### A table of volume per atom and density for elemental crystals

The table below lists the volume per atom and density of 9 elemental crystals, all calculated with LDA in SIESTA 5.4.2.

```
crystal  structure  volume per atom (Å³)  density (g/cm³)
In             bcc                 24.77             7.70
Sn            Immm                 26.16             7.54
Hf             bcc                 20.76            14.28
Mg          P6/mmm                 24.53             1.65
Zn             fcc                 13.77             7.88
Ge            Cmcm                 18.25             6.61
C             C2/m                  8.30             2.40
Si        I4_1/amd                 14.95             3.12
Hf           Pm-3m                 22.48            13.19
```

Of the crystals in the table, Hf (bcc) has the highest density, at 14.28 g/cm³, and Mg has the lowest, at 1.65 g/cm³. If you compare the density with the volume per atom, you will not find any clear pattern here. To find the density, divide the mean atomic mass by the volume per atom. If the mass is in u and the volume in Å³, multiply the result by 1.6605 to convert it to g/cm³.